The table lists the defect formation energy, maximum shift of a host atom and outward shift of the neighbours of 10 indium vacancies. All values were calculated with SevenNet-0+D3(BJ) in SevenNet.

| crystal | crystal structure | defect | defect formation energy (eV) | max. shift of a host atom (Å) | mean outward shift of neighbours (Å) |
|---|---|---|---|---|---|
| AlInO3 | P6_3/mmc | In vacancy, cell of 29 atoms | 8.057 | 0.2 | 0.2 |
| In2CdO4 | spinel | In vacancy, cell of 27 atoms | 8.444 | 0.3 | 0.2 |
| GaInN2 | Pmc2_1 | In vacancy, cell of 31 atoms | 6.161 | 0.3 | 0.1 |
| ZnIn2S4 | spinel | In vacancy, cell of 27 atoms | 3.781 | 0.3 | -0.1 |
| In3SbAs2 | Cm | In vacancy (site 5 of 6), cell of 23 atoms | 1.997 | 0.3 | -0.3 |
| InAs | zinc blende | In vacancy, cell of 31 atoms | 1.610 | 0.4 | -0.4 |
| GaInAs2 | R3m | In vacancy, cell of 27 atoms | 1.633 | 0.5 | -0.4 |
| NaSrIn3P4 | P-43m | In vacancy, cell of 35 atoms | 2.129 | 1.2 | 0.5 |
| In2SeS | P-6m2 | In vacancy (next to 1 In and 3 S), cell of 31 atoms | 2.610 | 1.2 | 0.0 |
| Ga2In2SeS3 | P3m1 | In vacancy (next to 1 Ga and 3 Se), cell of 31 atoms | 2.399 | 1.3 | 0.0 |

The 3 crystals that contain arsenic have a mean outward shift of the neighbours of -0.4 Å. The others have a mean of 0.1 Å. The defect formation energy largely follows the outward shift of the neighbours. Crystals with a larger outward shift of the neighbours mostly show a higher defect formation energy. An exception is the In vacancy in NaSrIn3P4. Its outward shift of the neighbours of 0.5 Å is larger than the 0.1 Å of the In vacancy in GaInN2. Its defect formation energy of 2.129 eV is lower than the 6.161 eV of the In vacancy in GaInN2. Only neutral defects are considered. The pure elements serve as the reservoirs for exchanged atoms.